Calculation setup: r2SCAN, code unnamed. The table gives lattice parameter a, longitudinal speed of sound, product of resistivity and mean free path and Debye temperature for 7 crystals with the Heusler structure.

| crystal | a (Å) | longitudinal speed of sound (km/s) | resistivity × mean free path (×10⁻¹⁶ Ω m²) | elastic Debye temperature (K) |
|---|---|---|---|---|
| YInCu2 | 6.5963 | 4.421 | 14.5 | 296.7 |
| TaWMo2 | 6.3713 | 5.481 | 7.9 | 381.2 |
| TiAlRu2 | 6.0526 | 6.592 | 8.4 | 483.1 |
| AlGaRu2 | 5.9798 | 6.359 | 6.0 | 487.7 |
| TiAlNi2 | 5.8470 | 6.612 | 8.9 | 488.1 |
| Al2RhRu | 5.9514 | 6.979 | 10.9 | 564.0 |
| Al2CoRu | 5.8206 | 7.255 | 10.5 | 603.4 |

As Debye temperature goes up, lattice parameter a mostly goes down: entries with a higher Debye temperature usually show a smaller lattice parameter a. Compare Al2RhRu with TiAlNi2: Debye temperature 564.0 K against 488.1 K, so Al2RhRu has the higher Debye temperature. Its lattice parameter a, 5.9514 Å, is still larger than the 5.8470 Å of TiAlNi2.

For the 4 entries that contain ruthenium, the average lattice parameter a comes to 5.9511 Å, and for the remainder to 6.2715 Å. The largest lattice parameter a in the table belongs to YInCu2 (6.5963 Å), the smallest to Al2CoRu (5.8206 Å).